Young's modulus, elastic constant C33 and maximum zone-centre phonon frequency without LO shift of crystals that contain carbon

Below are the Young's modulus, elastic constant C33 and maximum zone-centre phonon frequency without LO shift of 15 crystals that contain carbon. The values come from SevenNet-l3i5 calculations done in SevenNet, not from measurement.

```
crystal      structure  Young's modulus (GPa)  C33 (GPa)  max. phonon at Γ, no LO shift (cm⁻¹)
Zn2Fe3Co3C2       P4mm                  143.9      352.5                                 723.9
CrWCN             P3m1                  337.1      690.7                                 881.0
VSiC2           P6_3mc                  180.0      322.9                                 752.5
Ti2VCN2           I4mm                  362.5      585.0                                 686.5
Cr2CN           P4/mmm                  167.4      451.4                                 509.8
Nb2C         CdI2 type                  205.6      401.2                                 614.6
Al2Mo4CN         P-3m1                  155.4      337.9                                 567.5
MgTiInC          P-6m2                   75.0      105.2                                 494.7
TaGeSnC           P3m1                   56.0      167.5                                 581.5
ZrTiC2          P4/nmm                  384.3      485.9                                 654.6
GeSn2C           P-4m2                   41.4      103.8                                 404.7
HfVCN           P4/mmm                  396.8      646.2                                 613.9
Zr2HfCN2          P3m1                  327.8      382.7                                 571.2
ZrSiC2             R3m                  137.3      268.9                                 735.4
HfNbC2           P-6m2                  358.7      525.7                                 741.1
```

In most cases, the crystal with the higher Young's modulus also has the higher elastic constant C33. Compare ZrTiC2 and CrWCN: ZrTiC2 has a higher Young's modulus, 384.3 GPa against 337.1 GPa, and still its elastic constant C33 of 485.9 GPa is lower than the 690.7 GPa of CrWCN. Comparing VSiC2 with Zn2Fe3Co3C2 gives another case of this kind. The Young's modulus is higher for VSiC2, 180.0 GPa against 143.9 GPa for Zn2Fe3Co3C2, but the elastic constant C33 of VSiC2, at 322.9 GPa, is lower than the 352.5 GPa found for Zn2Fe3Co3C2. Of all entries, HfVCN has the highest Young's modulus (396.8 GPa), while GeSn2C has the lowest (41.4 GPa).